For 14 crystals of space group Cc, the minimum direct gaps below were calculated with HSE06@PBE using GPAW. All calculations use structures relaxed earlier with PBEsol. Mean atomic masses follow from the formulas, not from the calculations.

```
crystal     mean atomic mass (u)  minimum direct gap (eV)
AlAuAsBr                   94.69                    2.006
Cd2PbS3                    88.03                    2.736
BaSeS                      82.79                    1.958
InAuS3                     81.59                    2.420
Al2GaSb3                   81.49                    1.534
Zn4SnS6                    52.05                    2.200
SiGe                       50.36                    1.163
HfSiN2O                    50.12                    5.001
Na2In2GeS6                 49.15                    3.363
Ge2N2O                     37.85                    4.322
Al2GaP3                    36.10                    2.672
SiGe5N8                    35.95                    4.284
Mg2SiSnO6                  29.14                    4.001
Mg2SiGeO6                  24.53                    5.396
```

The mean atomic mass mostly falls as the minimum direct gap rises, being lower in crystals whose minimum direct gap is larger. Against this, Cd2PbS3 has a larger minimum direct gap than SiGe (2.736 eV against 1.163 eV) but a higher mean atomic mass (88.03 u against 50.36 u). Likewise, the minimum direct gap of HfSiN2O is larger than that of Al2GaP3 (5.001 eV against 2.672 eV), while its mean atomic mass is higher (50.12 u against 36.10 u). The largest minimum direct gap belongs to Mg2SiGeO6 (5.396 eV), the smallest minimum direct gap to SiGe (1.163 eV).